The table gives calculated surface energy and mean nearest-neighbour distance for 15 films that contain indium. The calculations were done in UPET 0.3.1 at the PET-OMAD-S level.

```
crystal             crystal structure    film  surface energy (J/m²)  mean nearest-neighbour distance (Å)
NaIn(001)                       Fd-3m   3.7 Å                    0.4                                3.083
InTe(001)                   rock salt  15.4 Å                    0.2                                3.037
In4Sn(010)                       C2/m   3.6 Å                    0.5                                3.036
Li5In4(11-20)                   P-3m1   4.7 Å                    0.6                                2.861
InCuAg2(100)                    I-4m2   4.0 Å                    1.1                                2.688
In2SbP(11-20)                    P3m1   6.6 Å                    0.4                                2.600
AlIn4As5(11-20)                   R3m   8.6 Å                    0.5                                2.570
In2AsP(11-20)                     R3m   8.5 Å                    0.6                                2.563
GaInSbP(11-20)                   P3m1   6.3 Å                    0.4                                2.486
AlIn3As2P2(010)                    Cm   6.2 Å                    0.7                                2.476
Al2Ga2InAs5(11-20)                R3m   8.1 Å                    0.6                                2.459
AlIn2P3(010)                       Cc  10.5 Å                    0.7                                2.407
YScInN3(11-20)                   P3m1  10.1 Å                    2.0                                2.174
InN(110)                  zinc blende  10.7 Å                    1.5                                2.121
GaIn2N3(100)                   Cmc2_1   5.2 Å                    1.6                                1.998
```

In general, the surface energy goes down as the mean nearest-neighbour distance goes up, although not in every case. This does not hold for Li5In4(11-20) and GaInSbP(11-20), though: the mean nearest-neighbour distance of Li5In4(11-20) is larger (2.861 Å compared with 2.486 Å), yet its surface energy is higher than that of GaInSbP(11-20) (0.6 J/m² compared with 0.4 J/m²). Likewise, for InCuAg2(100) and Al2Ga2InAs5(11-20) the mean nearest-neighbour distance is larger for InCuAg2(100) (2.688 Å against 2.459 Å), but the surface energy does not go along with it: 1.1 J/m² for InCuAg2(100) is higher than 0.6 J/m² for Al2Ga2InAs5(11-20). The mean nearest-neighbour distance ranges from 1.998 Å for GaIn2N3(100) up to 3.083 Å for NaIn(001).